This section reports calculated values of the change in volume per atom, maximum gap near the Fermi level and distance to the site's neighbours for 11 indium-doped crystals. All calculations were carried out in VASP at the PBEsol level.

```
crystal,crystal structure,defect,change in volume (%),max. gap near the Fermi level (eV),mean distance to neighbours (Å)
CsCdBr3,P6_3/mmc,"In-doped, cell of 30 atoms",1.1,1.732,2.875
MgSe2O5,Pbcn,"In-doped, cell of 32 atoms",4.1,2.534,2.052
SrCdPI,Pmm2,"In-doped, cell of 32 atoms",0.5,0.771,2.543
MgZn2O3,R3,"In-doped, cell of 24 atoms",3.5,0.947,2.111
Si3N4,P6_3/m,"In-doped, cell of 28 atoms",4.8,3.952,2.020
ScAlO3,R3c,"In-doped, cell of 40 atoms",3.9,4.625,2.126
MgCdS2,P3m1,"In-doped, cell of 36 atoms",1.1,1.698,2.564
TiSn3S8,R-3m,"In-doped, cell of 24 atoms",-0.2,0.465,2.620
SiC,P6_3mc,"In-doped, cell of 48 atoms",2.0,1.418,2.117
TiSiO4,F-43m,"In-doped, cell of 24 atoms",4.1,3.757,1.979
Mg2Cd3Te5,R3m,"In-doped, cell of 30 atoms",1.5,0.872,2.920
```

The crystals In-doped ScAlO3 and In-doped TiSn3S8 mark the two ends of the range in maximum gap near the Fermi level, with 4.625 eV and 0.465 eV, respectively. The change in volume per atom and the maximum gap near the Fermi level show a broad tendency to go together. Crystals with a larger change in volume per atom mostly also have a larger maximum gap near the Fermi level. Against this tendency, In-doped MgZn2O3 has a larger change in volume per atom than In-doped CsCdBr3 (3.5 % and 1.1 %) but a smaller maximum gap near the Fermi level (0.947 eV and 1.732 eV).